For each of 16 rubidium vacancies, the outward shift of the neighbours and defect formation energy were calculated with PBEsol in VASP and entered in the table below.

| crystal | crystal structure | defect | mean outward shift of neighbours (Å) | defect formation energy (eV) |
|---|---|---|---|---|
| Rb | bcc | Rb vacancy, cell of 31 atoms | -0.158 | 0.28 |
| Rb2K3Ba3 | Pmma | Rb vacancy (14-fold site), cell of 31 atoms | -0.087 | 0.40 |
| RbAuSe | Cmcm | Rb vacancy, +1.5% biaxial strain in the (001) plane, cell of 23 atoms | -0.029 | 2.75 |
| RbZn4As3 | P4/mmm | Rb vacancy, cell of 31 atoms | -0.007 | 2.00 |
| Rb2Hf2O5 | P4/mmm | Rb vacancy (20-fold site), cell of 35 atoms | 0.000 | 2.77 |
| RbCu4S3 | P4/mmm | Rb vacancy, cell of 31 atoms | 0.000 | 2.34 |
| RbNbO3 | Amm2 | Rb vacancy, cell of 29 atoms | 0.009 | 4.42 |
| Rb2WCl6 | Fm-3m | Rb vacancy, cell of 35 atoms | 0.011 | 2.74 |
| RbNiCl3 | P6_3/mmc | Rb vacancy, cell of 29 atoms | 0.036 | 3.95 |
| RbKRhF6 | F-43m | Rb vacancy, cell of 35 atoms | 0.064 | 5.08 |
| RbKIBr | P4/mmm | Rb vacancy, cell of 31 atoms | 0.075 | 4.64 |
| Rb2IBr | P4/mmm | Rb vacancy (next to 4 Br and 2 I), cell of 31 atoms | 0.139 | 4.57 |
| CsRbH2 | P4/mmm | Rb vacancy, cell of 31 atoms | 0.156 | 2.12 |
| Rb2Sn2O3 | R-3m | Rb vacancy (site 2 of 2), cell of 27 atoms | 0.158 | 2.65 |
| RbH | rock salt | Rb vacancy, cell of 31 atoms | 0.208 | 2.48 |
| Rb2S | Pnma | Rb vacancy (3-fold site), cell of 23 atoms | 0.256 | 0.98 |

The outward shift of the neighbours and the defect formation energy show no evident connection here.

All defects are taken as neutral, with energies given for exchange of atoms with the pure elements.